## Calculated values: volume per atom and density of crystals that contain hafnium

Below are 10 crystals that contain hafnium with their volume per atom and density. The values come from calculations with r2SCAN, run in the unnamed code.

| crystal | volume per atom (Å³) | density (g/cm³) |
|---|---|---|
| Hf2InPt2Sb (I-42d) | 21.330 | 12.764 |
| HfTiWC (P-6m2) | 14.931 | 11.739 |
| HfTiPb2O6 (Amm2) | 13.532 | 9.041 |
| ZrHfTiN3 (Imm2) | 11.141 | 8.933 |
| BaSrHf2O6 (Cmmm) | 14.220 | 7.916 |
| Sr2HfTaO6 (P4/mmm) | 13.525 | 7.743 |
| KLaHf2O6 (Fm-3m) | 13.879 | 7.549 |
| ZrHf3Si4S4 (I4mm) | 16.760 | 7.160 |
| NaHf2FeO6 (Amm2) | 13.665 | 6.462 |
| Zr3HfSe8 (I-42m) | 24.283 | 6.177 |

Sorting these crystals by density gives no clear order in volume per atom. The density follows from two numbers: the mean atomic mass and the volume per atom. Divide the first by the second. For u and Å³, the factor 1.6605 converts to g/cm³. At 24.283 Å³, the volume per atom of Zr3HfSe8 is the largest here. The volume per atom of ZrHfTiN3, 11.141 Å³, is the smallest.